# Calculated Fermi velocity, density, volume per atom and density of states near the Fermi level for crystals of space group Pmm2

Recorded below are the Fermi velocity, density, volume per atom and density of states near the Fermi level of 11 crystals of space group Pmm2. Every value was calculated with PBEsol using VASP.

| crystal | mean Fermi velocity (×10⁵ m/s) | density (g/cm³) | volume per atom (Å³) | DOS within 0.2 eV of the Fermi level (states/eV per atom) |
|---|---|---|---|---|
| CsGaSeO | 3.4 | 4.948 | 24.97 | 0.22 |
| CuAgSn2 | 9.3 | 8.146 | 20.83 | 0.37 |
| VCuSeS | 2.5 | 4.816 | 19.44 | 0.41 |
| AgAuPt2 | 6.9 | 18.264 | 15.80 | 0.47 |
| CuPtW2 | 4.0 | 18.024 | 14.43 | 0.52 |
| NiCu2Ag | 4.8 | 9.758 | 12.49 | 0.54 |
| GaNiPd2 | 2.7 | 10.542 | 13.44 | 0.75 |
| Li2ScTa | 3.2 | 5.365 | 18.55 | 0.77 |
| TiVN2 | 2.2 | 5.889 | 8.94 | 0.77 |
| CoNiRu2 | 2.7 | 11.089 | 11.97 | 1.25 |
| AuPd3 | 2.1 | 14.101 | 15.20 | 1.72 |

On the whole, the density of states near the Fermi level is lower where the volume per atom is larger. A departure from this is found for Li2ScTa and CuPtW2. Although the volume per atom of Li2ScTa is larger (18.55 Å³ versus 14.43 Å³), its density of states near the Fermi level is higher (0.77 states/eV per atom versus 0.52 states/eV per atom). Another exception is found for AuPd3 and NiCu2Ag. The volume per atom of AuPd3 (15.20 Å³) is larger than that of NiCu2Ag (12.49 Å³), whereas the density of states near the Fermi level of AuPd3, at 1.72 states/eV per atom, is higher than the 0.54 states/eV per atom obtained for NiCu2Ag. The volume per atom ranges from 8.94 Å³ for TiVN2 to 24.97 Å³ for CsGaSeO.